**Results for crystals that contain potassium: band gaps**

For 11 crystals that contain potassium, the band gaps were calculated with WC in ABINIT. The values are collected in the following table. The crystal structures used in these calculations had previously been relaxed with r2SCAN. The column with the mean atomic mass is derived from the formula and not from any calculation.

```
crystal          structure  band gap (eV)  mean atomic mass (u)
K3AuO                Pm-3m            0.5                    66
CsKGe2I6               R3m            1.0                   108
KPbBr3    cubic perovskite            1.5                    97
K2PtCl6              Fm-3m            1.7                    54
KPbCl3    cubic perovskite            1.9                    71
KNbO3                  R3m            2.3                    36
K2SnCl6              Fm-3m            2.4                    46
K2ScBO4              F-43m            3.0                    25
KPTeH2O3                Cm            3.0                    31
K3I2Cl               P-3m1            3.8                    68
KN3                   R-3m            4.4                    20
```

Of all entries, KN3 shows the largest band gap and K3AuO the smallest, with values of 4.4 eV and 0.5 eV. The band gap and the mean atomic mass tend to move in opposite directions: where the band gap is larger, the mean atomic mass is mostly lower.

One counterexample is K3I2Cl, whose band gap of 3.8 eV is larger than that of KNbO3 (2.3 eV). Its mean atomic mass of 68 u is nevertheless higher than the 36 u found for KNbO3. The trend also fails for KPbBr3 relative to K3AuO. Although the band gap of KPbBr3, at 1.5 eV, is larger than the 0.5 eV of K3AuO, the mean atomic mass of KPbBr3 is higher, with 97 u compared with 66 u. Measured band gaps are usually larger than those calculated with WC. Calculations such as these cannot establish that every crystal here can be made, and some of the crystals exist only on paper.